For 10 crystals that contain niobium, the net spin moments per atom were calculated with r2SCAN, using VASP 6.6.1, and the results are collected in the following table. These calculations start from structures that had already been relaxed with PBE+U. It should be kept in mind that the mean atomic mass is determined by the formula, not by the calculations.

```
crystal	structure	net moment per atom (μB)	mean atomic mass (u)
Ca2NbVO6	P2_1/m	0.00	32.0
Nb2NiHg2O8	C2/c	0.15	59.5
NbNiO2F2	C2/c	0.17	36.9
Nb2CoPb3O9	Cm	0.20	67.4
Rb2Nb4Fe2O13	C2/m	0.38	41.1
Ca2NbCrO6	P2_1/m	0.00	32.1
Nb2MnFe2O8	C2/c	0.00	37.0
K2Nb4Mn2O13	C2/m	0.00	36.6
Nb2NiPb3O9	Cm	0.13	67.3
NbCo2WO8	C2/m	0.01	43.6
```

A larger net spin moment per atom is, for the most part, accompanied by a higher mean atomic mass. NbNiO2F2 departs from this tendency. Its net spin moment per atom is larger than that of NbCo2WO8 (0.17 μB against 0.01 μB), yet its mean atomic mass is lower (36.9 u against 43.6 u).